For 10 crystals that contain cobalt, maximum atomic spin moment, degree of spin polarisation near the Fermi level and density of states near the Fermi level were computed using LDA in CP2K, and the results are collected below. Before these calculations, all structures had been relaxed using PBE.

| crystal | max. spin moment of an atom (μB) | degree of spin polarisation (%) | DOS within 0.2 eV of the Fermi level (states/eV per atom) |
|---|---|---|---|
| AlFe2Co3 (P4/mmm) | 2.91 | 10 | 0.39 |
| Fe2CoNi (P2/m) | 2.75 | 68 | 0.98 |
| Fe3Co (Fm-3m) | 2.69 | 27 | 0.47 |
| Fe2Co (Fmmm) | 2.62 | 50 | 0.63 |
| CoCu3Ag (Imm2) | 1.69 | 68 | 0.94 |
| Co2B (I4/mcm) | 1.13 | 54 | 1.04 |
| VCo2Pb (Heusler) | 1.07 | 77 | 1.03 |
| VCo2Si (Heusler) | 1.01 | 32 | 0.99 |
| Al2CoNi (P4/mmm) | 0.46 | 12 | 0.52 |
| ZrCoH3 (Cmcm) | 0.42 | 2 | 0.47 |

The maximum atomic spin moment ranges from 0.42 μB for ZrCoH3 to 2.91 μB for AlFe2Co3. The density of states near the Fermi level and the maximum atomic spin moment do not follow each other in any clear way here. The density of states near the Fermi level hardly separates Fe2CoNi (0.98 states/eV per atom) from VCo2Si (0.99 states/eV per atom), yet the maximum atomic spin moment does: 2.75 μB against 1.01 μB.